Point defects in crystals that contain gold and their calculated maximum atomic spin moment and gap between filled and empty levels

For 9 point defects in crystals that contain gold, the maximum atomic spin moment and gap between filled and empty levels listed here were obtained from calculations with r2SCAN, carried out in the unnamed plane-wave code.

| crystal | crystal structure | defect | max. spin moment of an atom (μB) | gap between filled and empty levels (eV) |
|---|---|---|---|---|
| CsAuO | I4/mmm | 8.33% F | 0.2 | 0.8 |
| Au2SnS3 | Cc | Au vacancy (site 2 of 2), cell of 35 atoms | 0.2 | 0.2 |
| KAuS | Cmcm | P-doped, cell of 24 atoms | 0.3 | 0.7 |
| NbAu3Te4 | P-43m | Cd-doped, cell of 32 atoms | 0.4 | 0.2 |
| AuPO4 | C2/c | Sn-doped, cell of 36 atoms | 0.5 | 0.9 |
| AuO | P2_1/c | N-doped, cell of 32 atoms | 0.6 | 0.2 |
| BaAu2SnS4 | C222_1 | V-doped, cell of 32 atoms | 1.0 | 0.6 |
| Cs4AgAu3O4 | Fmm2 | Co-doped, cell of 36 atoms | 1.7 | 0.5 |
| LaYCuAuO4 | P-6m2 | Mn-doped, cell of 48 atoms | 3.3 | 0.6 |

The values of the gap between filled and empty levels and those of the maximum atomic spin moment vary independently of one another, as far as this table shows.